Crystals that contain aluminium: elastic constant C44 and elastic constant C11

For 12 crystals that contain aluminium, we calculated elastic constant C44 and elastic constant C11 with MACE-MPA-0, using MACE. The results are given in the following table.

| crystal | structure | C44 (GPa) | C11 (GPa) |
|---|---|---|---|
| Al4CuPt3 | R3 | 58.78 | 267 |
| TiAlMoC | P6_3mc | 111.49 | 337 |
| AlNi2Mo | Heusler | 77.74 | 184 |
| GdAlHg | P6_3/mmc | 48.21 | 148 |
| AlIn5Ni3 | P3m1 | 34.59 | 117 |
| Al2CoNi2 | I4/mmm | 117.51 | 218 |
| Al2AsP | R3m | 34.75 | 152 |
| LaLuAl2O6 | P4/mmm | 134.16 | 330 |
| Nb2AlCo | F-43m | 6.26 | 194 |
| TaAl12 | Im-3 | 40.09 | 138 |
| AlPS4 | I-4 | 22.25 | 46 |
| Al4Ga | I4/mmm | 18.50 | 111 |

There is a general tendency for the elastic constant C11 to be higher in crystals whose elastic constant C44 is higher. An exception is found in TaAl12 and Nb2AlCo. The elastic constant C44 is 40.09 GPa for TaAl12 and 6.26 GPa for Nb2AlCo, so TaAl12 has the higher elastic constant C44, while its elastic constant C11, 138 GPa, is lower than that of Nb2AlCo, 194 GPa. The highest elastic constant C11 in the table belongs to TiAlMoC, at 337 GPa, and the lowest to AlPS4, at 46 GPa.